Table of effective electron mass, volume per atom and density for crystals that contain bismuth

The effective electron mass, volume per atom and density listed here for 14 crystals that contain bismuth are calculated values (PBE, GPAW).

```
crystal,structure,electron mass (mₑ),volume per atom (Å³),density (g/cm³)
CsK3Ag2BiSb,Pm,0.21,38.35,4.3
BiSbTe2S,C2/m,0.16,33.70,6.1
CaMg2Bi2,P-3m1,0.04,30.68,5.5
CdBi2S4,I-42d,0.23,27.04,5.8
Ag6BiSbSe6,R3,0.38,25.81,6.7
NaBiS2,R-3m,0.24,24.41,5.0
Li3Bi2PS6,P-3m1,0.25,19.96,4.6
CaSnBi2O6,R-3,0.59,15.57,7.2
TaBiO4,Cmmm,0.64,14.53,8.6
LiBiO2,I4_1/amd,0.19,13.92,7.4
Na3BiO4,P2/c,0.37,13.61,5.2
LaAl2BiO6,P-3m1,0.47,13.55,6.1
Na6BiSbO8,P2,0.43,13.16,4.7
LaAl2BiO6,R3,0.39,11.29,7.3
```

Crystals with a larger effective electron mass tend to have a smaller volume per atom. Not every pair fits. Although the effective electron mass of Ag6BiSbSe6 is larger than that of LiBiO2 (0.38 mₑ, 0.19 mₑ), its volume per atom, 25.81 Å³, is larger than the 13.92 Å³ of LiBiO2. The 7 crystals that contain oxygen have a mean effective electron mass of 0.44 mₑ, the others one of 0.22 mₑ. Such calculations cannot tell whether all of these crystals can be prepared. Some of them are known only on paper.